The table below lists the mean nearest-neighbour distance, maximum zone-centre phonon frequency without LO shift, minimum optical phonon frequency and minimum direct gap of 9 crystals that contain nitrogen, all calculated with PW91 in GPAW.

| crystal | mean nearest-neighbour distance (Å) | max. phonon at Γ, no LO shift (cm⁻¹) | min. optical phonon at Γ (cm⁻¹) | minimum direct gap (eV) |
|---|---|---|---|---|
| BN (wurtzite) | 1.57 | 1115.79 | 471 | 8.287 |
| Si3N4 (I-43d) | 1.76 | 911.13 | 277 | 4.208 |
| AlBPN (P3m1) | 1.78 | 825.82 | 186 | 1.335 |
| GaAlN2 (R3m) | 1.92 | 707.88 | 177 | 2.474 |
| GaAlN2 (P4/mmm) | 2.09 | 647.92 | 228 | 1.902 |
| ScAlN2 (P4/mmm) | 2.16 | 621.42 | 162 | 0.755 |
| InAlN2 (P4/mmm) | 2.22 | 610.04 | −160 | 2.212 |
| YAlN2 (P4/mmm) | 2.29 | 597.80 | −308 | 0.382 |
| LiZnN (half-Heusler) | 2.13 | 461.66 | 320 | 0.531 |

The minimum direct gap and the maximum zone-centre phonon frequency without LO shift tend to rise together: where the minimum direct gap is larger, the maximum zone-centre phonon frequency without LO shift is mostly higher too. InAlN2 and AlBPN go against this: InAlN2 has the larger minimum direct gap of the two (2.212 eV against 1.335 eV), yet its maximum zone-centre phonon frequency without LO shift is lower (610.04 cm⁻¹ against 825.82 cm⁻¹). The minimum direct gap ranges from 0.382 eV for YAlN2 up to 8.287 eV for BN.

The phonon frequencies are listed with imaginary values written as negative numbers, so any negative entry shows that the structure is unstable in this form.